# Volume per atom and density across a set of crystals of space group Cc

Using SevenNet with SevenNet-l3i5, I calculated the volume per atom and density of 12 crystals of space group Cc, as listed below. The mean atomic mass was derived from the formula rather than from the runs.

| crystal | mean atomic mass (u) | volume per atom (Å³) | density (g/cm³) |
|---|---|---|---|
| SiGe3O8 | 31.16 | 9.26 | 5.6 |
| CrMoN2 | 43.99 | 9.21 | 7.9 |
| Al2GaInSb2As2 | 78.98 | 28.23 | 4.6 |
| In3Sb2As | 110.48 | 34.17 | 5.4 |
| CdSiAsP | 61.60 | 23.28 | 4.4 |
| LiNbSO2 | 32.78 | 13.88 | 3.9 |
| GeCN2O | 25.73 | 10.02 | 4.3 |
| TiWO5 | 44.53 | 11.88 | 6.2 |
| Al3GaSb4 | 79.71 | 30.12 | 4.4 |
| BaAsBr | 97.39 | 34.33 | 4.7 |
| Si2GeN4 | 26.40 | 10.34 | 4.2 |
| NbSbO5 | 42.09 | 12.35 | 5.7 |

Crystals with a higher mean atomic mass mostly had a larger volume per atom as well. This did not hold for CrMoN2 compared with Si2GeN4. With a higher mean atomic mass of 43.99 u against 26.40 u, CrMoN2 still had a smaller volume per atom, 9.21 Å³ against 10.34 Å³. The smallest volume per atom belonged to CrMoN2 (9.21 Å³) and the largest volume per atom to BaAsBr (34.33 Å³). I split the table into the 4 crystals that contain arsenic and the remainder. The mean volume per atom was 30.00 Å³ for the first group and 13.38 Å³ for the second.